The following table gives mean nearest-neighbour distance, electron affinity and minimum direct gap for 10 films that contain potassium. The values were obtained from PBEsol calculations performed with Quantum ESPRESSO 7.5.

```
crystal         crystal structure                     film  mean nearest-neighbour distance (Å)  electron affinity (eV)  minimum direct gap (eV)
KF(001)                 rock salt                   21.2 Å                                2.636                     0.7                    5.318
KNa3O2(111)                     –   13 Å, K at the surface                                2.415                     1.0                    0.618
KCl(001)                rock salt                   15.6 Å                                3.103                     1.2                    5.037
K2GeF6(10-10)               P-3m1                    4.9 Å                                2.013                     1.2                    5.931
K3Na2Cl5(010)                Immm                   12.1 Å                                2.927                     1.3                    4.965
Rb2KI3(001)                     –  10 Å, Rb at the surface                                3.496                     1.5                    3.967
K5Sr2As3(100)              I4/mmm                   10.8 Å                                3.222                     2.4                    0.227
K4ZnAs2(11-20)               R-3m                    8.5 Å                                2.821                     2.6                    0.269
K3S2Cl3O7(010)                  –    8 Å, S at the surface                                1.800                     2.8                    3.408
KMo3Te3(0001)              P6_3/m                    9.1 Å                                2.785                     4.2                    0.252
```

The table shows electron affinity and minimum direct gap moving in opposite directions: where the electron affinity is larger, the minimum direct gap is mostly smaller. K3Na2Cl5(010) and KNa3O2(111) run against this tendency. The electron affinity of K3Na2Cl5(010) is larger (1.3 eV against 1.0 eV), yet its minimum direct gap is larger (4.965 eV against 0.618 eV). A further exception concerns K3S2Cl3O7(010) and K5Sr2As3(100). K3S2Cl3O7(010) has the larger electron affinity (2.8 eV against 2.4 eV), yet its minimum direct gap (3.408 eV) is larger than that of K5Sr2As3(100) (0.227 eV). The electron affinity ranges from 0.7 eV for KF(001) to 4.2 eV for KMo3Te3(0001).